Each row of the table below is one of 7 point defects in crystals that contain nitrogen. The columns give the outward shift of the neighbours and maximum shift of a host atom, which we calculated with PBE+D3(BJ) in VASP.

```json
[
  {"crystal": "ZrIN", "crystal structure": "R-3m", "defect": "Zr vacancy, cell of 23 atoms", "mean outward shift of neighbours (Å)": 0.18, "max. shift of a host atom (Å)": 0.192},
  {"crystal": "CuC2S2N2", "crystal structure": "P-1", "defect": "Cu vacancy, cell of 27 atoms", "mean outward shift of neighbours (Å)": 0.25, "max. shift of a host atom (Å)": 0.342},
  {"crystal": "Al2GaB3N6", "crystal structure": "Cm", "defect": "B vacancy (site 2 of 3), cell of 35 atoms", "mean outward shift of neighbours (Å)": 0.29, "max. shift of a host atom (Å)": 0.409},
  {"crystal": "Al2GaB3P3N3", "crystal structure": "P-62m", "defect": "Al-on-B antisite (site 2 of 2), cell of 36 atoms", "mean outward shift of neighbours (Å)": -0.06, "max. shift of a host atom (Å)": 0.935},
  {"crystal": "HfNCl", "crystal structure": "R-3m", "defect": "Cl vacancy, cell of 23 atoms", "mean outward shift of neighbours (Å)": 0.00, "max. shift of a host atom (Å)": 0.069},
  {"crystal": "AlBN2", "crystal structure": "Cm", "defect": "B vacancy (site 2 of 3), cell of 35 atoms", "mean outward shift of neighbours (Å)": 0.23, "max. shift of a host atom (Å)": 0.318},
  {"crystal": "AlBPN", "crystal structure": "P-6m2", "defect": "B vacancy, cell of 35 atoms", "mean outward shift of neighbours (Å)": -0.07, "max. shift of a host atom (Å)": 0.406}
]
```

We also compared the outward shift of the neighbours with the maximum shift of a host atom, but in this table the two showed no clear relation. The largest maximum shift of a host atom in the table belonged to the Al-on-B antisite in Al2GaB3P3N3, with 0.935 Å, and the smallest to the Cl vacancy in HfNCl, with 0.069 Å.